The defect formation energy, maximum shift of a host atom and outward shift of the neighbours of platinum vacancies from calculation

Here we turn to 10 platinum vacancies. Their defect formation energy, maximum shift of a host atom and outward shift of the neighbours, as listed in the table, come from calculations with PET-MAD-S 1.6 performed in UPET.

| crystal | crystal structure | defect | defect formation energy (eV) | max. shift of a host atom (Å) | mean outward shift of neighbours (Å) |
|---|---|---|---|---|---|
| Al3Pt2 | P-3m1 | Pt vacancy, cell of 44 atoms | 0.50 | 0.109 | −0.010 |
| Ni3Pt3Sb2 | P-4m2 | Pt vacancy (next to 6 Ni, 2 Pt and 4 Sb), cell of 31 atoms | 0.50 | 0.352 | −0.063 |
| Pt | fcc | Pt vacancy, cell of 26 atoms | 0.60 | 0.077 | −0.077 |
| Pd2Pt | P-3m1 | Pt vacancy, cell of 23 atoms | 1.05 | 0.094 | −0.041 |
| CuPt | P4/mmm | Pt vacancy (next to 4 Cu and 8 Pt), cell of 23 atoms | 1.10 | 0.128 | −0.059 |
| ZnPt3 | Cu3Au type | Pt vacancy, cell of 31 atoms | 1.52 | 0.101 | −0.057 |
| Zn3Al2Pt3 | Pm | Pt vacancy (site 2 of 3), cell of 31 atoms | 1.72 | 0.215 | −0.005 |
| PtIrSi2 | Cm | Pt vacancy (site 3 of 3), cell of 31 atoms | 2.18 | 0.301 | −0.072 |
| ThPt2 | cubic Laves | Pt vacancy, cell of 23 atoms | 2.36 | 0.169 | −0.136 |
| AlPtMo6 | Pm-3 | Pt vacancy, cell of 31 atoms | 4.41 | 0.038 | −0.038 |

Ordering the crystals by defect formation energy does not bring any clear order into their values of maximum shift of a host atom. Each defect is taken as neutral, and its energy is stated for atoms exchanged with the pure elements.